For 15 crystals that contain magnesium, I calculated the shear modulus and density with PET-MAD-S 1.6 in UPET. The results are in the table below.

```json
[
  {"crystal": "Li6Mg5Al (P3m1)", "shear modulus (GPa)": 14.19, "density (g/cm³)": 1.31},
  {"crystal": "Mg2Hg4Se3S3 (P3m1)", "shear modulus (GPa)": 14.93, "density (g/cm³)": 6.11},
  {"crystal": "Mg2Cd2HgSe5 (P3m1)", "shear modulus (GPa)": 16.35, "density (g/cm³)": 5.14},
  {"crystal": "Li3Mg5 (Im-3m)", "shear modulus (GPa)": 16.45, "density (g/cm³)": 1.42},
  {"crystal": "MgIn (R-3m)", "shear modulus (GPa)": 17.28, "density (g/cm³)": 5.08},
  {"crystal": "Mg5Cd3Se3S5 (Cm)", "shear modulus (GPa)": 17.78, "density (g/cm³)": 3.56},
  {"crystal": "MgGeSbAs (P-4)", "shear modulus (GPa)": 21.66, "density (g/cm³)": 4.37},
  {"crystal": "Mg3Zn3Se2S4 (R3)", "shear modulus (GPa)": 23.87, "density (g/cm³)": 3.45},
  {"crystal": "MgIn4CuS8 (F-43m)", "shear modulus (GPa)": 24.11, "density (g/cm³)": 4.38},
  {"crystal": "MgSnCS (R3m)", "shear modulus (GPa)": 25.08, "density (g/cm³)": 3.78},
  {"crystal": "Mg2Zn3Se2S3 (R3m)", "shear modulus (GPa)": 25.65, "density (g/cm³)": 3.75},
  {"crystal": "Mg5Te4S (I4/mmm)", "shear modulus (GPa)": 30.38, "density (g/cm³)": 4.44},
  {"crystal": "MgNi (CsCl type)", "shear modulus (GPa)": 30.84, "density (g/cm³)": 5.06},
  {"crystal": "MgSiAs2 (R-3m)", "shear modulus (GPa)": 46.94, "density (g/cm³)": 4.46},
  {"crystal": "MgSnO3 (R-3)", "shear modulus (GPa)": 86.86, "density (g/cm³)": 5.62}
]
```

The shear modulus is highest for MgSnO3 and lowest for Li6Mg5Al, at 86.86 GPa and 14.19 GPa. In this table, the density and the shear modulus do not appear to be related in any clear way.